Here we have 9 crystals that contain silicon. For each one the table gives the volume per atom and maximum atomic spin moment. These are calculated values, from PBE+U runs in VASP 6.6.1.

<table>
<tr><th>crystal</th><th>structure</th><th>volume per atom (Å³)</th><th>max. spin moment of an atom (μB)</th></tr>
<tr><td>LiGd2Si3</td><td>P6/mmm</td><td>19.7</td><td>7.0</td></tr>
<tr><td>MnIn6Si2O9</td><td>Fm-3m</td><td>14.7</td><td>3.8</td></tr>
<tr><td>Eu2RuSi3</td><td>P6/mmm</td><td>22.2</td><td>6.7</td></tr>
<tr><td>Sr2VSi2O8</td><td>P4bm</td><td>14.1</td><td>1.0</td></tr>
<tr><td>Eu2Pt3Si5</td><td>Ibam</td><td>18.1</td><td>6.7</td></tr>
<tr><td>Na2NiSi2O6</td><td>Fdd2</td><td>13.2</td><td>1.8</td></tr>
<tr><td>CaMnSi3O8</td><td>Pc</td><td>14.2</td><td>4.6</td></tr>
<tr><td>Gd2OsSi3</td><td>P6_3/mmc</td><td>19.7</td><td>6.9</td></tr>
<tr><td>CrTlSiO4</td><td>P2_13</td><td>18.1</td><td>2.8</td></tr>
</table>

Start with the extremes. LiGd2Si3 has the largest maximum atomic spin moment in the table, at 7.0 μB. Sr2VSi2O8 has the smallest, at 1.0 μB. The maximum atomic spin moment and the volume per atom tend to rise together in this table. A crystal with a larger maximum atomic spin moment will most often have a larger volume per atom. A few may break the pattern.

Not every pair follows the trend. For CaMnSi3O8 the maximum atomic spin moment is 4.6 μB and the volume per atom is 14.2 Å³. For CrTlSiO4 they are 2.8 μB and 18.1 Å³. So CaMnSi3O8 has the larger maximum atomic spin moment, but its volume per atom is smaller. The mean maximum atomic spin moment is 2.8 μB for the 5 crystals that contain oxygen. It is 6.8 μB for the others in the table.